The table lists the bulk modulus and band gap of 14 crystals that contain sulfur, calculated with LDA in the unnamed code. The mean atomic mass in the table was not a calculated result but followed from the formula.

```
crystal                bulk modulus (GPa)  mean atomic mass (u)  band gap (eV)
CuInS2 (chalcopyrite)                83.8                    61           0.03
Ag3SI (R3)                           67.9                    97           0.53
PbSnS2 (R-3m)                        64.6                    98           0.25
GeS (Cmcm)                           47.8                    52           0.08
BaS3 (P-42_1m)                       46.9                    58           1.28
Li2S (antifluorite)                  46.1                    15           3.12
PbSnS2 (Pmc2_1)                      45.8                    98           0.77
PbS (Cmcm)                           45.5                   120           0.93
K2SO4 (Pnma)                         41.5                    25           5.74
Ga2S3 (Imm2)                         40.1                    47           1.37
Na2S (antifluorite)                  33.6                    26           2.48
KCSN (Pbcm)                          23.7                    24           3.70
K2S (antifluorite)                   23.5                    37           2.31
SiS2 (Ibam)                          11.8                    31           2.46
```

Crystals with a higher bulk modulus mostly had a smaller band gap. An exception appeared between Li2S and Ga2S3. The bulk modulus was 46.1 GPa for Li2S and 40.1 GPa for Ga2S3, but the band gap was 3.12 eV and 1.37 eV, so the band gap of Li2S was larger.

Likewise, K2SO4 showed the higher bulk modulus (41.5 GPa, compared with 23.5 GPa for K2S), while its band gap was larger (5.74 eV, compared with 2.31 eV). Averaged over the 3 crystals that contain potassium, the bulk modulus was 29.6 GPa, against 48.5 GPa for the rest.